Calculated maximum gap near the Fermi level, substitution energy and distance to the site's neighbours of bromine-doped crystals

Below, the maximum gap near the Fermi level, substitution energy and distance to the site's neighbours are listed for 11 bromine-doped crystals. These values were obtained from calculations with r2SCAN in VASP 6.6.1.

| crystal | crystal structure | defect | max. gap near the Fermi level (eV) | substitution energy (eV) | mean distance to neighbours (Å) |
|---|---|---|---|---|---|
| MgO2 | Pa-3 | Br-doped, cell of 48 atoms | 1.998 | 3.897 | 2.20 |
| Li3PO4 | Pmn2_1 | Br-doped, cell of 32 atoms | 2.726 | 6.540 | 2.26 |
| NaLaZr2O6 | Imm2 | Br-doped, cell of 30 atoms | 3.969 | 5.082 | 2.62 |
| Mg6TeSe3S2 | P3m1 | Br-doped, cell of 48 atoms | 1.949 | 1.913 | 2.77 |
| CdCl2 | – | Br-doped, sheet, cell of 36 atoms | 4.554 | 0.257 | 2.77 |
| Mg3TeSeS | Imm2 | Br-doped, cell of 30 atoms | 2.410 | 2.036 | 2.81 |
| NaCl | rock salt | Br-doped, cell of 32 atoms | 5.879 | 0.436 | 2.87 |
| CaCl2 | Pnnm | Br-doped, cell of 24 atoms | 5.750 | 0.474 | 2.87 |
| TiSn3Se4S4 | Cm | Br-doped, cell of 24 atoms | 0.461 | −0.735 | 2.88 |
| BiSeI | Pnma | Br-doped, cell of 24 atoms | 1.853 | −0.349 | 3.04 |
| SrCl2 | fluorite | Br-doped, cell of 24 atoms | 5.801 | 0.535 | 3.09 |

The distance to the site's neighbours ranges from 2.20 Å for Br-doped MgO2 to 3.09 Å for Br-doped SrCl2. The substitution energy and the distance to the site's neighbours broadly run in opposite directions: the crystals with a higher substitution energy mostly have a smaller distance to the site's neighbours. Against this tendency, Br-doped SrCl2 has a higher substitution energy than Br-doped CdCl2 (0.535 eV against 0.257 eV) and still a larger distance to the site's neighbours (3.09 Å against 2.77 Å). The 3 crystals that contain oxygen have a mean distance to the site's neighbours of 2.36 Å, and the others one of 2.89 Å.

The energies listed are for neutral defects, where atoms are exchanged with the pure elements.